The following entries cover 13 crystals that contain nitrogen. Their phonon-limited resistivity at 300 K, electron–phonon coupling constant, maximum zone-centre phonon frequency without LO shift and electron mean free path at 300 K are calculated values, obtained with r2SCAN in the unnamed plane-wave code.

| crystal | resistivity from phonons at 300 K (μΩ cm) | electron–phonon coupling λ | max. phonon at Γ, no LO shift (cm⁻¹) | electron mean free path at 300 K (nm) |
|---|---|---|---|---|
| Ta2MoCN2 (Amm2) | 15.6 | 0.194 | 763.44 | 17.60 |
| HfTi2C2N (P-3m1) | 15.4 | 0.380 | 674.35 | 9.29 |
| Zr2CN (P4/mmm) | 14.6 | 0.496 | 509.09 | 8.50 |
| NbW2CN2 (P-6m2) | 17.4 | 0.417 | 694.97 | 8.44 |
| TaNb2CN2 (P-6m2) | 20.5 | 0.302 | 656.55 | 7.35 |
| ScTiN2 (R-3m) | 15.1 | 0.454 | 636.80 | 6.80 |
| V2CN (P-6m2) | 15.2 | 0.478 | 699.18 | 5.64 |
| TaVN (P3m1) | 18.2 | 0.459 | 573.12 | 5.61 |
| ZrWN (P3m1) | 24.4 | 0.556 | 548.22 | 5.55 |
| ZrTi2N3 (P-3m1) | 20.2 | 0.749 | 582.27 | 3.94 |
| Mo2AsN (P-6m2) | 30.6 | 0.676 | 445.95 | 3.67 |
| La3YN (Pm-3m) | 55.8 | 0.819 | 201.74 | 2.42 |
| TaWMoN3 (R3) | 33.9 | 1.245 | 557.58 | 2.33 |

No crystal in the table exceeds the maximum zone-centre phonon frequency without LO shift of Ta2MoCN2, which is 763.44 cm⁻¹, and none falls below that of La3YN, which is 201.74 cm⁻¹. On the whole, the maximum zone-centre phonon frequency without LO shift is lower where the electron–phonon coupling constant is larger.

Compared with TaNb2CN2, V2CN has the larger electron–phonon coupling constant (0.478 against 0.302) and yet the higher maximum zone-centre phonon frequency without LO shift (699.18 cm⁻¹ against 656.55 cm⁻¹). Another exception concerns ZrTi2N3 and Zr2CN. Of the two, ZrTi2N3 has the larger electron–phonon coupling constant, 0.749 as opposed to 0.496, whereas its maximum zone-centre phonon frequency without LO shift is higher: 582.27 cm⁻¹ for ZrTi2N3 and 509.09 cm⁻¹ for Zr2CN. Averaged over the 6 crystals that contain carbon, the maximum zone-centre phonon frequency without LO shift is 666.26 cm⁻¹. The remaining crystals average 506.53 cm⁻¹.